## Calculated lattice parameter a and c-axis product of resistivity and mean free path of crystals of space group P-3m1 that contain nitrogen

For 15 crystals of space group P-3m1 that contain nitrogen, the table gives the lattice parameter a and c-axis product of resistivity and mean free path as calculated with PBEsol in VASP.

```
crystal   a (Å)  c-axis product of resistivity and mean free path (×10⁻¹⁶ Ω m²)
Hf3C2N    3.234                                                          22.712
Zr2TaC2N  3.223                                                          13.815
Zr2CN     3.211                                                           8.072
Hf3CN2    3.208                                                           8.464
Hf2TaC2N  3.198                                                          16.653
Zr2NbN3   3.183                                                           8.093
Hf2NbN3   3.155                                                           9.396
Hf2TiCN2  3.154                                                          11.613
HfNb2CN2  3.146                                                           8.324
HfTi2C2N  3.096                                                          14.669
TiTa2CN2  3.080                                                           6.113
TiNb2CN2  3.076                                                           6.619
Ti2TaC2N  3.060                                                           8.894
TiMo2CN2  3.006                                                          13.766
Ti2VC2N   2.981                                                          18.932
```

No crystal here exceeds Hf3C2N in c-axis product of resistivity and mean free path, and none falls below TiTa2CN2. Knowing the lattice parameter a of a crystal here says little about its c-axis product of resistivity and mean free path. The series Ti2TaC2N 8.894 ×10⁻¹⁶ Ω m², Zr2TaC2N 13.815 ×10⁻¹⁶ Ω m², Hf2TaC2N 16.653 ×10⁻¹⁶ Ω m² replaces one element by the next one down its group, and each replacement raises the c-axis product of resistivity and mean free path. Similar lattice parameters a, 3.208 Å and 3.198 Å, go with clearly different c-axis products of resistivity and mean free path in Hf3CN2 and Hf2TaC2N: 8.464 ×10⁻¹⁶ Ω m² and 16.653 ×10⁻¹⁶ Ω m². The mean c-axis product of resistivity and mean free path is 8.108 ×10⁻¹⁶ Ω m² for the 4 crystals that contain niobium and 13.064 ×10⁻¹⁶ Ω m² for the others.